Maximum zone-centre phonon frequency without LO shift, elastic constant C13 and volume per atom in a set of crystals of space group R3m

Listed here are 8 crystals of space group R3m with their maximum zone-centre phonon frequency without LO shift, elastic constant C13 and volume per atom, calculated at the MACE-MPA-0 level using MACE.

| crystal | max. phonon at Γ, no LO shift (cm⁻¹) | C13 (GPa) | volume per atom (Å³) |
|---|---|---|---|
| HfGe2Sn | 185.6 | 50 | 28.90 |
| AlInP2 | 408.5 | 49 | 23.55 |
| Be3HgTe2S2 | 513.7 | 31 | 21.72 |
| Zn4CdS5 | 319.6 | 39 | 21.33 |
| Ni3Ag3Sn2 | 177.4 | 80 | 16.12 |
| Li4ZnIn2Co | 369.9 | 16 | 16.06 |
| Cu3AgPt | 222.5 | 88 | 14.11 |
| Ni3Cu3Sn2 | 206.0 | 81 | 13.62 |

- The table shows a general trend of lower elastic constants C13 in crystals with higher maximum zone-centre phonon frequencies without LO shift.
- Cu3AgPt does not fit this tendency: its maximum zone-centre phonon frequency without LO shift is higher than that of HfGe2Sn (222.5 cm⁻¹ against 185.6 cm⁻¹), yet its elastic constant C13 is higher (88 GPa against 50 GPa).
- At 513.7 cm⁻¹, the maximum zone-centre phonon frequency without LO shift of Be3HgTe2S2 is the highest in the set. The lowest maximum zone-centre phonon frequency without LO shift belongs to Ni3Ag3Sn2, with 177.4 cm⁻¹.
- Averaged over the 3 crystals that contain tin, the maximum zone-centre phonon frequency without LO shift is 189.7 cm⁻¹. For the rest of the table, the mean is 366.8 cm⁻¹.